A table of formation energy, mean nearest-neighbour distance and density for crystals that contain silicon

The formation energy, mean nearest-neighbour distance and density shown below were not measured but calculated, with PBEsol in GPAW 26.7.0, for 18 crystals that contain silicon.

```
crystal             formation energy (eV/atom)  mean nearest-neighbour distance (Å)  density (g/cm³)
Hf2SiGeTe2 (P-4m2)                     -0.7549                                 2.77            9.402
CoSi (P2_13)                           -0.7115                                 2.30            6.791
TiPdSi2 (Pmn2_1)                       -0.5944                                 2.53            6.169
TaNbMoSi6 (P222_1)                     -0.5903                                 2.55            7.087
HfTi2VSi8 (Pm)                         -0.5722                                 2.50            5.353
Pt4Si3Ge (R3m)                         -0.5204                                 2.50           12.913
Co2PdSi6 (Immm)                        -0.4873                                 2.33            5.348
Co2NiRuSi8 (Cmmm)                      -0.4832                                 2.32            5.251
Co3PtSiGe3 (Pm)                        -0.4219                                 2.33            9.643
NbWSi2Ge2 (Cm)                         -0.3497                                 2.66            9.025
LaSi2Ge2 (P-3m1)                       -0.2993                                 2.58            5.342
ZrSi7C8 (P3m1)                         -0.1515                                 1.91            3.612
Nb3Si3C5 (Cm)                           0.0245                                 1.93            6.069
HfSi3Ge3C (Pmm2)                        0.1174                                 2.18            5.257
SiSn (zinc blende)                      0.1379                                 2.60            4.529
NbSiC2 (P6_3mc)                         0.1410                                 1.95            4.951
TiSiSnC (Pmm2)                          0.4132                                 2.13            5.061
Si3Sn2C3 (P3m1)                         0.4494                                 2.00            4.845
```

Reading down the column, we find that the formation energy is highest for Si3Sn2C3, at 0.4494 eV/atom, and lowest for Hf2SiGeTe2, at -0.7549 eV/atom. As a rule of thumb for this table, a higher formation energy mostly comes with a lower density, even if not every pair of crystals follows it. Not every pair follows the trend, however. Co3PtSiGe3 has a higher formation energy than TiPdSi2, with -0.4219 eV/atom compared with -0.5944 eV/atom, but its density of 9.643 g/cm³ is higher than the 6.169 g/cm³ of TiPdSi2. Among the crystals listed, 3 contain tin. Their formation energy averages 0.3335 eV/atom, compared with -0.3769 eV/atom for the others.